### Table of ionisation energy and band gap for films with (010) faces that contain selenium

Calculations with WC in GPAW gave the ionisation energy and band gap of the 8 films with (010) faces that contain selenium shown below. All structures had been relaxed with PBEsol before these calculations.

| crystal | crystal structure | film | ionisation energy (eV) | band gap (eV) |
|---|---|---|---|---|
| Sn2Pb3Te3Se2(010) | Imm2 | 12.5 Å | 4.189 | 0.53 |
| Sb4Te3Se3(010) | C2/m | 4.1 Å | 4.631 | 1.33 |
| Ga10Hg5Te4Se6(010) | – | 9 Å, Te at the surface | 4.723 | 0.51 |
| Sb4Te5Se(010) | C2/m | 4.2 Å | 4.838 | 1.14 |
| Ga2HgSe2(010) | – | 9 Å, Se at the surface | 4.979 | 0.81 |
| HfTiSe4(010) | Pc | 19.4 Å | 5.692 | 0.25 |
| MgCd2HgSe4(010) | Cm | 10.7 Å | 5.710 | 1.26 |
| Cd3Se2S(010) | Imm2 | 19.1 Å | 5.739 | 0.99 |

No clear relation between band gap and ionisation energy is apparent in this table.